Distance to the site's neighbours and maximum gap near the Fermi level for a set of gallium-doped crystals

For each of 11 gallium-doped crystals, distance to the site's neighbours and maximum gap near the Fermi level are given. These were obtained with PBE, run in CP2K.

| crystal | crystal structure | defect | mean distance to neighbours (Å) | max. gap near the Fermi level (eV) |
|---|---|---|---|---|
| SnPbTeS | R3m | Ga-doped, cell of 28 atoms | 2.8730 | 0.200 |
| Cd2TeSe | P-4m2 | Ga-doped, cell of 32 atoms | 2.6975 | 0.201 |
| ZnCdSe2 | P3m1 | Ga-doped, cell of 32 atoms | 2.6113 | 0.321 |
| Si | diamond | Ga-doped, cell of 32 atoms | 2.4068 | 0.569 |
| Sc3InN4 | Pmmm | Ga-doped, cell of 32 atoms | 2.2361 | 0.697 |
| GeO2 | P4_2/mnm | Ga-doped, cell of 24 atoms | 1.9819 | 1.049 |
| ScAlN2 | P4/mmm | Ga-doped, +2% biaxial strain in the (001) plane, cell of 32 atoms | 2.1503 | 1.144 |
| CdZnS2 | P-4m2 | Ga-doped, cell of 32 atoms | 2.3913 | 1.213 |
| SiSnC2 | I-42d | Ga-doped, cell of 32 atoms | 2.1138 | 1.385 |
| GeAsSe | – | Ga-doped, sheet, cell of 24 atoms | 2.4899 | 1.665 |
| SiGeO4 | Cmmm | Ga-doped, +1% biaxial strain in the (001) plane, cell of 24 atoms | 1.9559 | 2.304 |

The maximum gap near the Fermi level ranges from 0.200 eV for Ga-doped SnPbTeS to 2.304 eV for Ga-doped SiGeO4. A larger distance to the site's neighbours mostly goes with a smaller maximum gap near the Fermi level here. Against this trend, the maximum gap near the Fermi level of Ga-doped GeAsSe (1.665 eV) is larger than that of Ga-doped GeO2 (1.049 eV), even though the distance to the site's neighbours of Ga-doped GeAsSe (2.4899 Å) is larger than that of Ga-doped GeO2 (1.9819 Å).